### Films with (010) faces: band gap, electron affinity and ionisation energy

For 6 films with (010) faces, the band gap, electron affinity and ionisation energy were calculated with PW91 using SIESTA, and the results are given below. The geometries had been relaxed with a different method, PBEsol, prior to these calculations.

| crystal | crystal structure | film | band gap (eV) | electron affinity (eV) | ionisation energy (eV) |
|---|---|---|---|---|---|
| Cu2GeS3(010) | Cc | 11.1 Å | 0.56 | 4.564 | 5.1 |
| AlGaS3(010) | C2/m | 3.6 Å | 1.53 | 3.985 | 5.5 |
| Ca2Ge2Te3Se3(010) | Cm | 7.2 Å | 0.51 | 4.327 | 4.8 |
| Ta2O5(010) | Cmmm | 13.0 Å | 0.84 | 4.537 | 5.4 |
| TiSiN2O(010) | Cc | 11.6 Å | 1.81 | 3.229 | 5.0 |
| MgZnO2(010) | C2/m | 6.0 Å | 1.14 | 3.464 | 4.6 |

Of all entries, the band gap of TiSiN2O(010) was largest (1.81 eV), and that of Ca2Ge2Te3Se3(010) was smallest (0.51 eV). Band gap and electron affinity tended to move in opposite directions: where the band gap was larger, the electron affinity was mostly smaller. Cu2GeS3(010) and Ca2Ge2Te3Se3(010) did not follow this tendency. Cu2GeS3(010) had the larger band gap of the two (0.56 eV against 0.51 eV), but its electron affinity of 4.564 eV was larger than the 4.327 eV of Ca2Ge2Te3Se3(010).